We calculated the lattice parameter a, density and minimum direct gap of 7 crystals of space group Fm-3m with PBE+D3(BJ), using Quantum ESPRESSO 7.5, and collect the results here. The mean atomic mass is not a result of the calculations. It follows directly from the formula.

```
crystal     a (Å)  density (g/cm³)  minimum direct gap (eV)  mean atomic mass (u)
Cs3Bi      9.2651              5.1                      0.8                151.93
Rb3Sb      8.7511              3.7                      0.8                 94.54
K3Bi       8.4617              3.6                      0.4                 81.57
Li3Bi      6.5177              5.5                      1.4                 57.45
LuAl2BiO6  7.4141              8.7                      2.6                 53.39
Na3Sb      7.3689              3.2                      0.6                 47.68
KNaZn2F6   8.1165              3.8                      3.5                 30.68
```

If you sort the crystals by density, the minimum direct gap mostly increases along with it, though a few crystals break the pattern. Compare Li3Bi and KNaZn2F6. The density is higher for Li3Bi (5.5 g/cm³ against 3.8 g/cm³), but the minimum direct gap of Li3Bi is smaller (1.4 eV against 3.5 eV), contrary to the trend.